**Values of formation energy, mean nearest-neighbour distance, minimum optical phonon frequency and maximum zone-centre phonon frequency without LO shift in a set of crystals of space group Imm2 that contain nitrogen**

The table lists the formation energy, mean nearest-neighbour distance, minimum optical phonon frequency and maximum zone-centre phonon frequency without LO shift of 13 crystals of space group Imm2 that contain nitrogen, calculated with PET-OMat-S in UPET 0.3.1.

| crystal | formation energy (eV/atom) | mean nearest-neighbour distance (Å) | min. optical phonon at Γ (cm⁻¹) | max. phonon at Γ, no LO shift (cm⁻¹) |
|---|---|---|---|---|
| Hf3VN4 | −1.5310 | 2.1943 | 103.64 | 659.74 |
| Hf2NbCN2 | −1.3541 | 2.2396 | 116.86 | 623.48 |
| ZrHfNb3N5 | −1.2960 | 2.2264 | −154.60 | 565.30 |
| HfTaNbN3 | −1.2626 | 2.1972 | −87.51 | 593.07 |
| ZrTaNbN3 | −1.2413 | 2.2082 | −120.34 | 560.44 |
| ZrV2CN2 | −1.0055 | 2.0699 | 107.22 | 652.33 |
| TiNbMoN3 | −0.9833 | 2.1167 | −149.47 | 601.84 |
| TiVWN3 | −0.9261 | 2.0662 | −176.93 | 591.91 |
| TaCrN2 | −0.8664 | 2.1218 | 239.37 | 671.66 |
| AlGa2N3 | −0.8250 | 1.9231 | 173.53 | 686.57 |
| YAlInN3 | −0.7580 | 2.1914 | −251.02 | 573.90 |
| ZrCrMoN3 | −0.7046 | 1.9629 | −265.18 | 834.53 |
| V4Ru4N | −0.1647 | 2.1372 | −45.47 | 600.30 |

The formation energy is usually lower where the mean nearest-neighbour distance is larger. The trend does not hold for YAlInN3 and ZrV2CN2, among others: YAlInN3 has the larger mean nearest-neighbour distance of the two (2.1914 Å against 2.0699 Å) but a higher formation energy (−0.7580 eV/atom against −1.0055 eV/atom). Hf3VN4 sits at the bottom of the formation energy range with −1.5310 eV/atom, and V4Ru4N at the top with −0.1647 eV/atom. Averaged over the 4 crystals that contain hafnium, the formation energy is −1.3609 eV/atom, against −0.8305 eV/atom for the rest.

A negative frequency in the table marks an imaginary phonon mode. Where one appears, the structure is not stable in this form.